Table of maximum atomic spin moment and density of states near the Fermi level for crystals that contain silicon

In VASP, we ran LDA calculations on 8 crystals that contain silicon. The table holds the resulting maximum atomic spin moment and density of states near the Fermi level. The crystal structures were relaxed beforehand with PBEsol, a different method from the one used for these calculations. Unlike the other columns, the mean atomic mass comes straight from the formula and not from the calculations.

```
crystal,structure,max. spin moment of an atom (μB),DOS within 0.2 eV of the Fermi level (states/eV per atom),mean atomic mass (u)
CeRu2Si2,I4/mmm,0.0,1.222,80
HfCoNiSi2,I-4m2,0.0,0.749,70
CoRuSiGe,P2_1,0.0,0.848,65
Hf2CoNiSi2,R3m,0.0,1.375,88
NbMnSi2,P2_1,0.7,0.768,51
HfMnSi2,Pmn2_1,1.0,0.453,72
LaMnSi2,Cmcm,1.7,0.569,63
MnCdCoSi,P4mm,2.3,0.404,64
```

On the whole, the density of states near the Fermi level falls as the maximum atomic spin moment rises: where the maximum atomic spin moment is larger, the density of states near the Fermi level is mostly lower. One exception is NbMnSi2, whose maximum atomic spin moment of 0.7 μB is larger than the 0.0 μB of HfCoNiSi2, whilst its density of states near the Fermi level, 0.768 states/eV per atom, is higher than 0.749 states/eV per atom. The 4 crystals that contain manganese have a mean maximum atomic spin moment of 1.4 μB, the others one of 0.0 μB.